Maximum zone-centre phonon frequency without LO shift, minimum optical phonon frequency, mean nearest-neighbour distance and density of crystals of space group P-6m2

This entry collects 13 crystals of space group P-6m2. For each one I list the maximum zone-centre phonon frequency without LO shift, minimum optical phonon frequency, mean nearest-neighbour distance and density, calculated in UPET 0.3.1 at the PET-MAD-S 1.6 level.

| crystal | max. phonon at Γ, no LO shift (cm⁻¹) | min. optical phonon at Γ (cm⁻¹) | mean nearest-neighbour distance (Å) | density (g/cm³) |
|---|---|---|---|---|
| BaLu2Ti | 215 | 12.43 | 3.1514 | 7.663 |
| Ti9Nb | 222 | -49.13 | 2.8892 | 4.943 |
| InCu3AuBi | 178 | -44.70 | 2.6098 | 10.850 |
| Ca2Sc2As2C | 398 | 71.44 | 2.6011 | 3.377 |
| Mg2PCl | 348 | 78.85 | 2.5737 | 2.091 |
| Be3AlBi2P | 584 | -192.55 | 2.3835 | 5.981 |
| Cu3SbP | 450 | -80.02 | 2.2824 | 6.101 |
| InTl3C3 | 569 | 36.40 | 2.2101 | 9.062 |
| ZrMo2N3 | 635 | 72.81 | 2.1763 | 8.502 |
| WMoN2 | 496 | 92.40 | 2.1659 | 12.778 |
| HfNbCN | 637 | 170.99 | 2.1518 | 9.157 |
| VWC2 | 723 | 221.35 | 2.0438 | 9.431 |
| HfGaN2F | 859 | 121.78 | 1.9613 | 8.175 |

BaLu2Ti has the largest mean nearest-neighbour distance in the table (3.1514 Å), and HfGaN2F has the smallest mean nearest-neighbour distance (1.9613 Å). I see a tendency for the maximum zone-centre phonon frequency without LO shift to be lower where the mean nearest-neighbour distance is larger. Be3AlBi2P and WMoN2 do not fit the trend: mean nearest-neighbour distance 2.3835 Å against 2.1659 Å, yet maximum zone-centre phonon frequency without LO shift 584 cm⁻¹ against 496 cm⁻¹, so the maximum zone-centre phonon frequency without LO shift of Be3AlBi2P is higher. Negative values in this phonon table are imaginary frequencies. If a structure has one, I take it that the structure is not stable as it stands here. Not all of these crystals are known to be makeable. Calculations like these cannot settle that, and some exist only on paper.